All values in the table were calculated with r2SCAN in the unnamed plane-wave code and give the degree of spin polarisation near the Fermi level and lattice parameter a of 13 crystals of space group F-43m. These results say nothing about whether each crystal can be made, and some of them have only been proposed on paper.

```
crystal   degree of spin polarisation (%)  a (Å)
MnCoPtGe                               97   6.03
MnCoOsSi                               93   5.79
MnCoRuSi                               85   5.76
FeCoPd2                                74   6.02
MnCoRhGe                               72   5.89
FeCoNi2                                72   5.61
FeCoPt2                                59   6.07
GaFe2Co                                54   5.73
MnCoAuGe                               41   6.21
Fe2RuSn                                38   6.11
GaFe2Pt                                34   5.96
Fe2PtSn                                22   6.22
Fe2CoSi                                 7   5.57
```

Of all entries, MnCoPtGe has the highest degree of spin polarisation near the Fermi level and Fe2CoSi the lowest degree of spin polarisation near the Fermi level, with 97 % and 7 %. Across the table, the degree of spin polarisation near the Fermi level gives no clear indication of the lattice parameter a.

Averaged over the 10 crystals that contain cobalt, the degree of spin polarisation near the Fermi level is 65 %. The remaining crystals average 31 %. Going down the group in FeCoNi2 72 %, FeCoPd2 74 %, FeCoPt2 59 %, with only one element replaced, the degree of spin polarisation near the Fermi level shows no consistent direction.